The density and mean nearest-neighbour distance of 18 crystals that contain silicon were calculated with PBEsol in CP2K 2026.2 and are gathered in the table that follows. The column of mean atomic masses is derived from the formulas and is independent of the calculations. These results say nothing about whether each crystal can be made, and some of the structures exist only on paper.

```
crystal                density (g/cm³)  mean atomic mass (u)  mean nearest-neighbour distance (Å)
Ba3CdSiGe4 (Cm)                  5.609                    94                                2.856
SiSn3 (Fmm2)                     4.673                    96                                2.661
WSiGe (Cmmm)                    10.959                    95                                2.640
W2MoSi6 (C2/m)                   8.673                    70                                2.594
Ti2SiGe (Pmma)                   4.758                    49                                2.586
TaPtSi (half-Heusler)           12.697                   135                                2.580
Zr3Ru2MoSi3 (Amm2)               7.630                    73                                2.569
Ti3Pt3SiGe2 (I-4m2)              9.662                   100                                2.552
Si2GeSn (P-4m2)                  4.135                    62                                2.497
Re3Si (Pm-3n)                   17.325                   147                                2.485
CoPtSi (half-Heusler)           11.457                    94                                2.368
Si5Ge (P3m1)                     2.837                    36                                2.368
CoNi4Pt2RuSi8 (Cm)               8.094                    63                                2.317
Co2NiRuSi8 (C2/m)                5.251                    42                                2.311
Si5Ge2Sn2C (Cm)                  4.213                    54                                2.253
ZrSi4Ge4C (Cm)                   4.273                    51                                2.220
Ba2SiGeO6 (P2_1)                 4.653                    47                                1.879
HfSiO4 (F-43m)                   3.273                    45                                1.679
```

At 17.325 g/cm³, the density of Re3Si is the highest listed, whereas that of Si5Ge, at 2.837 g/cm³, is the lowest. The density and the mean atomic mass move largely in step, and a higher mean atomic mass is found mostly among the crystals whose density is higher. Not every pair follows it, however. For Co2NiRuSi8 the density is 5.251 g/cm³ and for Si2GeSn it is 4.135 g/cm³, so Co2NiRuSi8 has the higher density, but its mean atomic mass of 42 u is lower than the 62 u found for Si2GeSn. The lower density of Si2GeSn comes entirely from the space its atoms occupy. At 24.851 Å³ per atom, compared with 13.237 Å³ for Co2NiRuSi8, the larger volume more than offsets the heavier atoms. Although SiSn3 and Ti2SiGe are almost equal in density (4.673 g/cm³ and 4.758 g/cm³), they differ markedly in mean atomic mass (96 u and 49 u).